Here you find 13 crystals that contain indium with their effective electron mass and band gap, all calculated with rev-vdW-DF2 using VASP 6.6.1.

```
crystal,electron mass (mₑ),band gap (eV)
Ga3In5S8 (P3m1),0.15,0.8
In4SeS3 (P1),0.27,0.8
AlIn2Se3 (P1),0.11,0.7
In4TeSeS2 (Cm),0.09,0.4
Ga3In3Se4S2 (Cm),0.11,0.5
AlInAsCl (R3m),0.50,1.2
Ga2InSe3 (Cm),0.07,0.4
Ga2InBN4 (P3m1),0.17,0.9
InPO3 (R3m),0.17,0.9
ScInN2 (R-3m),0.71,1.9
InB2N3 (P6_3/mcm),0.87,2.3
InBN2 (Pmma),0.20,0.3
GaInS3 (Cmc2_1),0.19,1.5
```

No crystal in the table has a band gap above that of InB2N3 (2.3 eV) or below that of InBN2 (0.3 eV). As a rule, where the effective electron mass is larger, the band gap is larger too.

Among the exceptions I count InBN2 and Ga3In5S8. Here the crystal with the larger effective electron mass, InBN2 (0.20 mₑ against 0.15 mₑ), has the smaller band gap (0.3 eV against 0.8 eV). A mean band gap of 0.6 eV holds for the 5 crystals that contain selenium, and one of 1.2 eV for all others.